For 8 crystals that contain beryllium, we calculated the Young's modulus, minimum optical phonon frequency and elastic constant C11 with PBEsol, using VASP 6.6.1. The results are collected in the following table.

<table>
<tr><th>crystal</th><th>structure</th><th>Young's modulus (GPa)</th><th>min. optical phonon at Γ (cm⁻¹)</th><th>C11 (GPa)</th></tr>
<tr><td>BeAg2PbS4</td><td>I-42m</td><td>47.3</td><td>45</td><td>75.97</td></tr>
<tr><td>Na2Be3S4</td><td>P-6m2</td><td>49.2</td><td>46</td><td>123.36</td></tr>
<tr><td>BeCl2</td><td>P3_121</td><td>35.3</td><td>51</td><td>31.29</td></tr>
<tr><td>BeHgS2</td><td>P-4m2</td><td>82.6</td><td>66</td><td>118.51</td></tr>
<tr><td>Be3CdSe3S</td><td>R3m</td><td>92.2</td><td>82</td><td>124.07</td></tr>
<tr><td>Be2GaCuS4</td><td>I-42m</td><td>125.6</td><td>125</td><td>135.08</td></tr>
<tr><td>HfBe2Co</td><td>Heusler</td><td>103.2</td><td>163</td><td>179.24</td></tr>
<tr><td>MgBeO2</td><td>P3m1</td><td>143.9</td><td>220</td><td>214.08</td></tr>
</table>

Of all crystals here, BeCl2 comes out with the lowest Young's modulus, 35.3 GPa. At the other end is MgBeO2, with 143.9 GPa. In most cases, the crystal with the higher elastic constant C11 also has the higher Young's modulus. This does not hold for Na2Be3S4 and BeHgS2. The elastic constant C11 of Na2Be3S4 is higher (123.36 GPa against 118.51 GPa), but its Young's modulus of 49.2 GPa is lower than the 82.6 GPa of BeHgS2.